Results for crystals of space group R3m that contain sulfur: minimum optical phonon frequency and elastic constant C44

Below are 9 crystals of space group R3m that contain sulfur with their minimum optical phonon frequency and elastic constant C44. All values were calculated with PET-OMat-S in UPET 0.3.1.

```
crystal	min. optical phonon at Γ (cm⁻¹)	C44 (GPa)
Y4CdAs4S	15.5	4.3
Hg5TeSe2S2	17.8	13.5
Zn3Hg5Se7S	15.8	16.7
Zn3CdHgS5	28.4	22.0
Sn4SeS7	60.5	22.5
NaCrSeS	122.6	25.0
ZnAlSbS	52.3	25.1
Be3CdSe2S2	42.0	31.0
Co3Si2SeS	-71.6	88.2
```

The minimum optical phonon frequency ranges from −71.6 cm⁻¹ for Co3Si2SeS up to 122.6 cm⁻¹ for NaCrSeS. There is no obvious link between the minimum optical phonon frequency and the elastic constant C44 here.

Any negative value in the phonon frequency column should be read as an imaginary frequency. That tells us the structure is not stable as it stands.